The table gives effective electron mass and minimum direct gap for 12 crystals that contain sulfur, calculated with PBEsol in VASP.

| crystal | structure | electron mass (mₑ) | minimum direct gap (eV) |
|---|---|---|---|
| ZnBeS2 | P-6m2 | 0.26 | 2.1 |
| Mg4SnSe3S2 | R-3m | 0.31 | 1.6 |
| LiBS2 | I-42d | 0.41 | 2.2 |
| KGaTeS | R3m | 0.12 | 0.7 |
| NaLi2Bi3S6 | C2/m | 0.25 | 1.4 |
| GaInS3 | Cc | 0.21 | 1.2 |
| ZrHfS4 | P-4m2 | 0.48 | 0.8 |
| Na5AlSe2S2 | P2_1 | 0.25 | 2.4 |
| AgSbSO | P3m1 | 0.89 | 1.5 |
| KCu3S2 | C2/m | 0.23 | 0.5 |
| Al3GaCd2S8 | C2 | 0.25 | 2.6 |
| WS3 | P4/ncc | 0.39 | 0.9 |

In this set, the minimum direct gap does not follow the effective electron mass in any clear way. At the top of the range in effective electron mass stands AgSbSO, with 0.89 mₑ. At the bottom stands KGaTeS, with 0.12 mₑ.